## Crystals that contain sulfur, elastic constant C13, elastic constant C11, mean nearest-neighbour distance and shear modulus

For each of 16 crystals that contain sulfur, the table gives elastic constant C13, elastic constant C11, mean nearest-neighbour distance and shear modulus. These are MACE-MPA-0 results obtained with MACE.

\begin{tabular}{lrrrr}
\hline
crystal & C13 (GPa) & C11 (GPa) & mean nearest-neighbour distance (Å) & shear modulus (GPa) \\
\hline
Cs4SeS (R-3m) & 12 & 33.8 & 3.591 & 8.8 \\
ScInS2 (R3m) & 20 & 73.6 & 2.741 & 21.4 \\
CdSnTeS (R3m) & 21 & 57.1 & 2.893 & 7.4 \\
CdSnSeS (P4/mmm) & 32 & 70.6 & 2.864 & 20.1 \\
Zn5HgSe3S3 (P3m1) & 34 & 97.8 & 2.428 & 25.7 \\
LiCdAgSiS4 (I-4) & 35 & 63.3 & 2.296 & 17.4 \\
Zn5Hg3S8 (P3m1) & 39 & 89.7 & 2.395 & 23.8 \\
EuSnSO2 (P4/mmm) & 39 & 234.2 & 2.327 & 52.1 \\
Mg5ZnS6 (P4/mmm) & 43 & 140.7 & 2.590 & 47.0 \\
Sn6SeS5 (P-3m1) & 48 & 81.4 & 2.939 & 20.5 \\
Cu2SeS (P3m1) & 50 & 84.9 & 2.296 & 16.9 \\
Zn4HgS5 (I-4m2) & 56 & 110.5 & 2.385 & 27.0 \\
Zn2SO (P4/mmm) & 57 & 182.6 & 2.327 & 49.8 \\
HfMnCu2S4 (I-42m) & 63 & 85.8 & 2.357 & 18.1 \\
ZrHfSiGeS8 (I-4) & 65 & 147.2 & 2.288 & 32.5 \\
ZrMoCS (P-6m2) & 125 & 268.3 & 2.304 & 66.0 \\
\hline
\end{tabular}

Elastic constant C13 and mean nearest-neighbour distance tend to move in opposite directions: where elastic constant C13 is higher, mean nearest-neighbour distance is mostly smaller. One exception: Zn4HgS5, with elastic constant C13 56 GPa, has a mean nearest-neighbour distance of 2.385 Å, while LiCdAgSiS4, with elastic constant C13 35 GPa, has 2.296 Å. So Zn4HgS5 has the higher elastic constant C13 but its mean nearest-neighbour distance is larger. The same departure occurs for Sn6SeS5 relative to Zn5HgSe3S3: with elastic constant C13 at 48 GPa against 34 GPa, the mean nearest-neighbour distance of Sn6SeS5 is larger, at 2.939 Å against 2.428 Å. Mean nearest-neighbour distance ranges from 2.288 Å for ZrHfSiGeS8 to 3.591 Å for Cs4SeS.